# Calculated defect formation energy, density of states near the Fermi level and maximum shift of a host atom of point defects in crystals that contain cobalt

The defect formation energy, density of states near the Fermi level and maximum shift of a host atom of 8 point defects in crystals that contain cobalt are shown below. They were computed with VASP at the PBEsol level.

| crystal | crystal structure | defect | defect formation energy (eV) | DOS within 0.4 eV of the Fermi level (states/eV per atom) | max. shift of a host atom (Å) |
|---|---|---|---|---|---|
| CoSi2 | fluorite | Si interstitial, cell of 25 atoms | 2.9 | 0.215 | 1.938 |
| Co3NiSi8 | Pmmm | Si interstitial, cell of 25 atoms | 3.0 | 0.196 | 0.287 |
| CaAl9CoAu | P-6m2 | Al vacancy (2-fold site), cell of 23 atoms | 0.8 | 0.297 | 0.154 |
| CoNi2Si6 | Immm | Si-on-Ni antisite, cell of 36 atoms | 3.5 | 0.257 | 0.108 |
| CoCu | WC type | Cu vacancy, cell of 35 atoms | 1.3 | 1.056 | 0.042 |
| Co2NiPt | P4/mmm | C interstitial, cell of 33 atoms | 0.6 | 1.168 | 0.080 |
| CoNi | P4/mmm | Co-on-Ni antisite, cell of 32 atoms | 0.0 | 1.149 | 0.009 |
| CoBi | NiAs type | Co vacancy, cell of 31 atoms | -0.3 | 0.970 | 0.023 |

The density of states near the Fermi level and the defect formation energy tend to move in opposite directions. A higher density of states near the Fermi level usually goes with a lower defect formation energy. The tendency does not hold for the C interstitial in Co2NiPt and the Co vacancy in CoBi. The density of states near the Fermi level of the C interstitial in Co2NiPt is higher: 1.168 states/eV per atom against 0.970 states/eV per atom. But its defect formation energy is higher: 0.6 eV against -0.3 eV.

Each defect is neutral. Its energy is given for atoms exchanged with the pure elements.